Density and mean nearest-neighbour distance for a set of crystals of space group P3m1

This table holds calculated values for 11 crystals of space group P3m1. It gives their density and mean nearest-neighbour distance. MACE-MPA-0 in MACE 0.3.16 was used. The mean atomic mass is not a calculated result. It follows from the formula.

```
crystal    density (g/cm³)  mean atomic mass (u)  mean nearest-neighbour distance (Å)
AlGaB2N4             4.265                  21.8                                 1.65
ZrSi3O8              2.073                  25.3                                 1.65
TiSiSn2O8            2.438                  36.8                                 1.75
YAl4BN6              3.614                  24.3                                 1.85
Zr3Mo3CN5            7.784                  53.6                                 2.23
ZnS                  4.000                  48.7                                 2.36
Al2AsP               3.008                  40.0                                 2.42
Mg7ZnS8              2.240                  30.7                                 2.43
GaSbP2               3.966                  63.4                                 2.44
SiGe4Pb3             6.617                 117.5                                 2.59
Si7Sn9               4.624                  79.1                                 2.60
```

Compare SiGe4Pb3 (mean nearest-neighbour distance 2.59 Å) with Si7Sn9 (mean nearest-neighbour distance 2.60 Å). The mean nearest-neighbour distance is nearly the same. The mean atomic mass is not: 117.5 u against 79.1 u. Crystals with a larger mean nearest-neighbour distance mostly have a higher mean atomic mass. The tendency does not hold for Mg7ZnS8 and Zr3Mo3CN5. The mean nearest-neighbour distance of Mg7ZnS8 is larger (2.43 Å, against 2.23 Å for Zr3Mo3CN5). Its mean atomic mass is lower (30.7 u, against 53.6 u).